**Calculated shortest interatomic distance, c/a ratio and band gap of crystals that contain germanium**

The table lists the shortest interatomic distance, c/a ratio and band gap of 7 crystals that contain germanium, which we calculate with PBE in the unnamed plane-wave code.

```
crystal       structure  shortest distance (Å)   c/a  band gap (eV)
CdGeAs2    chalcopyrite                  2.484  1.90           0.12
GeTe                R3m                  2.852  2.58           0.62
Ge3N4            P6_3/m                  1.852  0.38           1.82
GeO2             P3_121                  1.767  1.13           3.22
ZnGeP2     chalcopyrite                  2.360  1.97           1.14
GeO2             rutile                  1.899  0.65           1.23
ZnCu2GeS4           I-4                  2.291  1.99           0.47
```

With 2.852 Å, GeTe tops the table in shortest interatomic distance, and GeO2 (P3_121) comes last with 1.767 Å. In most cases, the crystal with the larger band gap has the smaller shortest interatomic distance. GeTe departs from this trend: its band gap is larger than that of CdGeAs2 (0.62 eV against 0.12 eV), yet its shortest interatomic distance is larger (2.852 Å against 2.484 Å).